The elastic constant C13, Young's modulus, density and lattice parameter a shown here for 18 crystals of space group P3m1 come from r2SCAN+rVV10 calculations run in the unnamed plane-wave code.

```
crystal      C13 (GPa)  Young's modulus (GPa)  density (g/cm³)  a (Å)
PbI2              9.12                  17.67              6.0  4.560
PbBr2            11.65                  18.57              5.8  4.409
Sn3I5Br           9.92                  18.65              5.0  4.451
PbCl2            16.23                  19.79              5.1  4.385
ScInGe2S5        18.93                  36.13              3.9  3.715
Cd2TeSe          33.87                  36.65              5.7  4.459
In4TeSe2S        12.73                  38.23              5.4  4.059
SnSeS            11.41                  50.98              5.2  3.744
Bi5SbTe3Se3      23.20                  51.49              7.7  4.299
TiAsCl            8.96                  51.86              4.1  3.507
Bi5AsTe3Se3      23.98                  54.79              7.8  4.251
GeSn2Se2S        27.15                  56.43              5.6  4.058
Hf2SeS3           8.36                  64.43              6.4  3.660
In3As2P          36.38                  78.55              5.3  4.255
In2AsP           35.52                  79.28              5.2  4.230
GaInP2           38.55                 106.68              4.5  3.987
AlGaPN           63.59                 148.04              3.8  3.503
GaAlN2          101.28                 305.67              4.8  3.138
```

Among these, GaAlN2 has the highest elastic constant C13 (101.28 GPa) and Hf2SeS3 has the lowest elastic constant C13 (8.36 GPa). On the whole, a higher Young's modulus goes along with a higher elastic constant C13 in this table. Hf2SeS3 and ScInGe2S5 go against the trend. With 64.43 GPa against 36.13 GPa, Hf2SeS3 has the higher Young's modulus, yet its elastic constant C13 of 8.36 GPa is lower than the 18.93 GPa of ScInGe2S5. TiAsCl breaks the pattern too when set against PbCl2. Its Young's modulus is higher (51.86 GPa compared with 19.79 GPa), but the elastic constant C13 of TiAsCl (8.96 GPa) is lower than that of PbCl2 (16.23 GPa). The mean elastic constant C13 is 67.81 GPa across the 3 crystals that contain gallium, compared with 19.16 GPa across the others.